## Calculated band gaps of crystals that contain aluminium

For 11 crystals that contain aluminium, the band gaps were calculated with r2SCAN, using VASP, and are collected in the table that follows. All structures entered the calculations in the form obtained from an earlier relaxation with PBEsol. The mean atomic mass is given for reference. It is determined by the formula rather than by the calculations.

| crystal | band gap (eV) | mean atomic mass (u) |
|---|---|---|
| Al6CoPt3 (P3m1) | 0.000 | 80.61 |
| AlNiCuRh (Pmm2) | 0.000 | 63.03 |
| Al2In2AsP3 (Fmm2) | 1.684 | 56.43 |
| Al2O3 (Pnma) | 4.181 | 20.39 |
| AlGa3In2Sb6 (Pmm2) | 0.321 | 99.70 |
| YAlIn2N4 (P3m1) | 1.180 | 50.19 |
| Al3InO6 (Pc) | 4.278 | 29.18 |
| TiAlNi2 (Heusler) | 0.000 | 48.06 |
| AlGa4InN6 (P3m1) | 1.436 | 42.06 |
| Al2W (I4/mmm) | 0.000 | 79.27 |
| AlGaInSb3 (I4mm) | 0.000 | 96.13 |

A higher mean atomic mass is generally accompanied by a smaller band gap in this table. One exception is AlGa3In2Sb6. Its mean atomic mass of 99.70 u exceeds the 63.03 u of AlNiCuRh, while its band gap, at 0.321 eV, is larger than that of AlNiCuRh, at 0.000 eV.